Values of maximum atomic spin moment, density of states near the Fermi level and degree of spin polarisation near the Fermi level were computed with PBEsol in FLEUR for 6 crystals that contain platinum. They are listed below. The geometries were taken from earlier relaxations with PBE. Unlike the other columns, the mean atomic mass is not calculated but taken from the formula.

| crystal | structure | mean atomic mass (u) | max. spin moment of an atom (μB) | DOS within 0.2 eV of the Fermi level (states/eV per atom) | degree of spin polarisation (%) |
|---|---|---|---|---|---|
| NiPt3 | Cu3Au type | 160.98 | 0.66 | 1.678 | 42 |
| Fe2PdPt | Pmmm | 103.30 | 2.97 | 0.691 | 49 |
| Co2Ni2PtSi3 | Pm | 64.32 | 0.81 | 0.691 | 16 |
| Fe4Pt | R-3m | 83.69 | 2.74 | 0.752 | 53 |
| NiPt2Ru | P4/mmm | 137.48 | 0.31 | 1.425 | 20 |
| Fe3Co2Pt | Cmmm | 80.08 | 2.85 | 0.996 | 70 |

With 2.97 μB, Fe2PdPt has the largest maximum atomic spin moment in the table, while NiPt2Ru has the smallest, 0.31 μB. There is a tendency for the degree of spin polarisation near the Fermi level to be higher in crystals whose maximum atomic spin moment is larger. The trend is broken by Fe2PdPt and Fe4Pt. With 2.97 μB, Fe2PdPt has a larger maximum atomic spin moment than Fe4Pt with 2.74 μB, but the degree of spin polarisation near the Fermi level of Fe2PdPt (49 %) is lower than that of Fe4Pt (53 %).